Memo on mean nearest-neighbour distance, density of states near the Fermi level and formation energy of crystals that contain nickel

For 15 crystals that contain nickel I calculated the mean nearest-neighbour distance, density of states near the Fermi level and formation energy with PBEsol in Quantum ESPRESSO 7.5. The results are in the table that follows. Unlike the calculated columns, the mean atomic mass needs nothing beyond the formula.

| crystal | structure | mean nearest-neighbour distance (Å) | mean atomic mass (u) | DOS within 0.2 eV of the Fermi level (states/eV per atom) | formation energy (eV/atom) |
|---|---|---|---|---|---|
| NiRu | P-3m1 | 2.49 | 79.88 | 1.426 | 0.110 |
| Ni6BC2 | P-62m | 1.99 | 43.00 | 0.469 | 0.102 |
| FeNi3 | R-3m | 2.46 | 57.98 | 1.178 | −0.010 |
| Ni3Cu3Sn2 | R3m | 2.54 | 75.52 | 0.452 | −0.068 |
| Ni2CuSn | Ama2 | 2.53 | 74.91 | 0.585 | −0.147 |
| Ta2Ni | I4/mcm | 2.54 | 140.20 | 0.988 | −0.245 |
| TiNi2Au | Heusler | 2.57 | 90.56 | 1.011 | −0.333 |
| Al2Ni | P-62m | 2.48 | 37.55 | 0.371 | −0.432 |
| CoNiRuSi6 | P3m1 | 2.31 | 43.02 | 0.364 | −0.460 |
| TiNiIr2Si4 | Pm | 2.33 | 75.42 | 0.535 | −0.462 |
| BaTiNi2Sb2 | R3m | 2.55 | 91.02 | 0.431 | −0.594 |
| ZrAlNi2 | P6_3/mmc | 2.50 | 58.90 | 0.704 | −0.635 |
| Al3NiCuPt | P3m1 | 2.52 | 66.38 | 0.251 | −0.639 |
| NiCuO2 | P-4m2 | 1.89 | 38.56 | 0.612 | −0.757 |
| NiHgF3 | cubic perovskite | 2.17 | 63.26 | 0.521 | −1.204 |

No crystal in the table exceeds TiNi2Au in mean nearest-neighbour distance (2.57 Å), and none falls below NiCuO2 (1.89 Å). I see a tendency for the mean atomic mass to follow the mean nearest-neighbour distance: where the mean nearest-neighbour distance is larger, the mean atomic mass is mostly higher too. I find that Al2Ni and NiHgF3 break the tendency. Al2Ni has the larger mean nearest-neighbour distance (2.48 Å to 2.17 Å), while its mean atomic mass, 37.55 u, is lower than that of NiHgF3, 63.26 u. The same happens with ZrAlNi2 and TiNiIr2Si4. Although ZrAlNi2 has the larger mean nearest-neighbour distance (2.50 Å versus 2.33 Å), its mean atomic mass is lower: 58.90 u against 75.42 u for TiNiIr2Si4.